This file holds electron affinity, surface energy, minimum direct gap and ionisation energy for 8 films that contain gallium. The values come from r2SCAN calculations run in VASP.

```
crystal          crystal structure    film  electron affinity (eV)  surface energy (J/m²)  minimum direct gap (eV)  ionisation energy (eV)
GaInO3(11-20)                  R3c   5.3 Å                     5.2                   1.36                      1.9                     7.0
AlGaAsP(11-20)                P3m1   7.9 Å                     3.7                   0.76                      2.0                     5.7
GaP(10-10)                wurtzite  16.6 Å                     3.8                   0.79                      1.8                     5.4
Al2Ga3As5(100)               I-4m2   8.0 Å                     4.0                   0.77                      1.7                     5.4
Ga3As2P(100)                 I-4m2  10.0 Å                     4.2                   0.79                      1.6                     5.3
Ga6As5P(010)                    Cm  17.9 Å                     4.0                   0.73                      1.4                     5.2
Al4GaSb5(11-20)                R3m   6.5 Å                     4.8                   0.66                      0.5                     5.1
SrGaSiH(11-20)                P3m1   8.4 Å                     3.3                   0.90                      0.9                     4.0
```

Sorting by ionisation energy roughly sorts by minimum direct gap too. Crystals with a higher ionisation energy mostly have a larger minimum direct gap. The trend does not hold for GaInO3(11-20) and AlGaAsP(11-20). Ionisation energy: 7.0 eV for GaInO3(11-20), 5.7 eV for AlGaAsP(11-20). Minimum direct gap: 1.9 eV for GaInO3(11-20), 2.0 eV for AlGaAsP(11-20). So GaInO3(11-20) has the higher ionisation energy, but its minimum direct gap is smaller.